Results for films that contain iodine: band gap and surface energy

Using VASP 6.6.1 with PBE, we obtained the band gap and surface energy of 9 films that contain iodine, listed in the table below.

| crystal | crystal structure | film | band gap (eV) | surface energy (J/m²) |
|---|---|---|---|---|
| NiHI(11-20) | P6_3/mmc | 11.1 Å | 0.00 | 0.3 |
| ScCu2IN2(100) | I-4m2 | 8.1 Å | 0.00 | 0.5 |
| Zn2As3I(001) | C2/c | 7.7 Å | 0.00 | 0.6 |
| CdHgAsI(11-20) | R3m | 6.9 Å | 1.49 | 0.1 |
| BiSeI(010) | Pnma | 4.2 Å | 2.04 | 0.1 |
| Na5I2Cl3(100) | C2/m | 6.1 Å | 3.13 | 0.3 |
| Cs2IF(11-20) | R-3m | 4.8 Å | 3.57 | 0.0 |
| BaI2(001) | Pnma | 16.3 Å | 3.65 | 0.1 |
| Li2ICl(11-20) | R-3m | 4.0 Å | 4.38 | 0.1 |

The table shows a tendency for the surface energy to drop as the band gap rises. Compare Na5I2Cl3(100) and CdHgAsI(11-20): the band gap is 3.13 eV for Na5I2Cl3(100) and 1.49 eV for CdHgAsI(11-20), while the surface energy is 0.3 J/m² and 0.1 J/m². Against the tendency, the surface energy of Na5I2Cl3(100) is higher.